Here we compare 14 crystals of space group P6_3/mmc in terms of their formation energy and volume per atom. The values were computed with PW91, using SIESTA 5.4.2. The mean atomic mass is not a result of the calculations. It follows directly from the chemical formula.

| crystal | mean atomic mass (u) | formation energy (eV/atom) | volume per atom (Å³) |
|---|---|---|---|
| Li9Si4 | 13 | -0.27 | 15.25 |
| Ti4AlN3 | 33 | -1.69 | 11.47 |
| K3P | 37 | -0.35 | 35.96 |
| InNiO3 | 44 | -1.17 | 11.53 |
| Zr4AlN3 | 54 | -1.65 | 14.38 |
| K3Sb | 60 | -0.52 | 43.54 |
| Li2MgPb | 61 | -0.24 | 23.42 |
| NbP | 62 | -0.59 | 19.61 |
| CsK2 | 70 | -0.04 | 72.13 |
| Nb2SnC | 79 | -0.48 | 16.18 |
| InCu2 | 81 | 0.11 | 15.47 |
| K3Bi | 82 | -0.48 | 45.72 |
| Hf4AlN3 | 98 | -1.59 | 13.84 |
| CsBa2 | 136 | 0.14 | 65.99 |

On the whole, the volume per atom is larger in crystals whose formation energy is higher, although not in every case. Compare InCu2 with K3Bi. Although InCu2 has the higher formation energy (0.11 eV/atom versus -0.48 eV/atom), its volume per atom of 15.47 Å³ is smaller than that of K3Bi, which is 45.72 Å³. No simple group trend appears in Ti4AlN3 11.47 Å³, Zr4AlN3 14.38 Å³, Hf4AlN3 13.84 Å³: as one element moves down its group, the volume per atom does not change monotonically.